Crystals that contain selenium: transverse speed of sound, mean nearest-neighbour distance and longitudinal speed of sound

For 8 crystals that contain selenium we calculated the transverse speed of sound, mean nearest-neighbour distance and longitudinal speed of sound with r2SCAN+D3(BJ)-ATM in the unnamed plane-wave code. The values are set out in the following table.

```
crystal,transverse speed of sound (km/s),mean nearest-neighbour distance (Å),longitudinal speed of sound (km/s)
MgZnSeS (P3m1),2.5,2.39,5.1
Mg3Zn2CdSe3S3 (P31m),2.4,2.41,4.8
Mg3ZnCd2Se3S3 (P31m),2.2,2.45,4.6
RuSe2 (Pa-3),3.6,2.47,6.0
BaLi2GeSe4 (I-42m),2.1,2.54,3.8
BaLiAgGeSe4 (I-4),1.9,2.55,3.5
In2SeS (Pmn2_1),1.9,2.57,3.2
InSe (rock salt),1.5,2.92,3.5
```

Crystals whose transverse speed of sound is higher mostly show a smaller mean nearest-neighbour distance. Compare RuSe2 with Mg3Zn2CdSe3S3: transverse speed of sound 3.6 km/s against 2.4 km/s, mean nearest-neighbour distance 2.47 Å against 2.41 Å. Here the higher transverse speed of sound comes with a larger mean nearest-neighbour distance, contrary to the tendency. Of the crystals listed, InSe has the largest mean nearest-neighbour distance (2.92 Å) and MgZnSeS the smallest (2.39 Å).